# A comparison of volume per atom and density across crystals of space group C2

The table below lists the volume per atom and density of 6 crystals of space group C2, as calculated with BEEF-vdW in VASP. Unlike the other quantities, the mean atomic mass is not calculated but derived from the chemical formula. A calculation of this type says nothing about whether a given crystal can be made, and some of those listed here exist only on paper.

| crystal | volume per atom (Å³) | mean atomic mass (u) | density (g/cm³) |
|---|---|---|---|
| Ni4WMo3Se16 | 19.969 | 82 | 6.8 |
| Hg2GeSnAs2P2 | 26.965 | 101 | 6.2 |
| Ni4WMo3O16 | 10.955 | 40 | 6.1 |
| Ga2CuAgTe2Se2 | 27.715 | 91 | 5.4 |
| Ni4WMo3S16 | 16.963 | 51 | 5.0 |
| LaYSi2O7 | 14.130 | 36 | 4.2 |

In general, the mean atomic mass increases with the volume per atom, although the correspondence is not strict. Ga2CuAgTe2Se2 departs from this tendency. Its volume per atom is larger than that of Hg2GeSnAs2P2 (27.715 Å³ against 26.965 Å³), yet its mean atomic mass is lower (91 u against 101 u).